Calculated maximum atomic spin moments of crystals of two elements

For 12 crystals of two elements, the maximum atomic spin moments were calculated with revTPSS, using VASP 6.6.1, and are collected in the table below. Before these calculations, the structures had been relaxed with PBEsol. The mean atomic mass is simply worked out from the formula, not obtained from the calculations.

| crystal | structure | max. spin moment of an atom (μB) | mean atomic mass (u) |
|---|---|---|---|
| VFe2 | CdI2 type | 1.164 | 54 |
| MnAs | NiAs type | 2.805 | 65 |
| FePt | P4/mmm | 2.918 | 125 |
| MnZn4 | Im-3m | 2.928 | 63 |
| CoPt | WC type | 1.929 | 127 |
| Fe4Co | I4/m | 2.456 | 56 |
| FeCo6 | R-3 | 2.531 | 58 |
| CoCu | P4/mmm | 1.711 | 61 |
| HoAs | rock salt | 3.749 | 120 |
| FeO | rock salt | 3.612 | 36 |
| Fe3Sn | P6_3/mmc | 2.303 | 72 |
| NiO | rock salt | 1.582 | 37 |

The maximum atomic spin moment does not rise or fall with the mean atomic mass in any consistent manner here. The largest maximum atomic spin moment belongs to HoAs, at 3.749 μB. The smallest maximum atomic spin moment belongs to VFe2, at 1.164 μB.